# Computed density of states near the Fermi level, work function and surface energy of films that contain molybdenum

Calculations with PBE, run in GPAW, gave the density of states near the Fermi level, work function and surface energy of 13 films that contain molybdenum, which are listed in the table.

| crystal | crystal structure | film | DOS within 0.2 eV of the Fermi level (states/eV per atom) | work function (eV) | surface energy (J/m²) |
|---|---|---|---|---|---|
| MoO2(001) | P4_2/mnm | 4.8 Å | 0.329 | 3.244 | 1.33 |
| MoB4(110) | Immm | 5.1 Å | 0.399 | 4.913 | 1.99 |
| HfMoN2(11-20) | P-6m2 | 7.4 Å | 0.568 | 4.020 | 2.10 |
| WMoSi3Ge(010) | Amm2 | 6.9 Å | 0.673 | 4.297 | 2.04 |
| MoSiGe(010) | P2_1/m | 3.4 Å | 0.577 | 4.505 | 1.83 |
| IrMo(100) | Pmma | 13.4 Å | 0.782 | 4.762 | 2.50 |
| Ti3Mo4(110) | C2/m | 4.2 Å | 1.492 | 4.321 | 2.51 |
| HfMoP(10-10) | P-62m | 18.0 Å | 0.500 | 3.890 | 2.23 |
| W5Mo(010) | Cmmm | 9.0 Å | 0.717 | 4.789 | 3.18 |
| MoSi2C3(010) | Imm2 | 4.8 Å | 0.154 | 5.314 | 1.56 |
| MoP(11-20) | WC type | 11.4 Å | 0.719 | 4.586 | 2.35 |
| WMoC2(10-10) | P-3m1 | 10.1 Å | 0.394 | 4.549 | 2.32 |
| WMo6(001) | C2/m | 5.2 Å | 1.250 | 3.745 | 3.13 |

Of the crystals in the table, Ti3Mo4(110) had the highest density of states near the Fermi level, at 1.492 states/eV per atom, and MoSi2C3(010) the lowest density of states near the Fermi level, at 0.154 states/eV per atom. Across the table, the surface energy was generally higher for crystals whose density of states near the Fermi level was higher. Against this tendency, MoSiGe(010) had a higher density of states near the Fermi level than WMoC2(10-10) (0.577 states/eV per atom against 0.394 states/eV per atom) but a surface energy that was lower (1.83 J/m² against 2.32 J/m²). WMoSi3Ge(010) and HfMoP(10-10) were a further exception: WMoSi3Ge(010) had the higher density of states near the Fermi level of the two (0.673 states/eV per atom against 0.500 states/eV per atom), yet its surface energy was lower than that of HfMoP(10-10) (2.04 J/m² against 2.23 J/m²).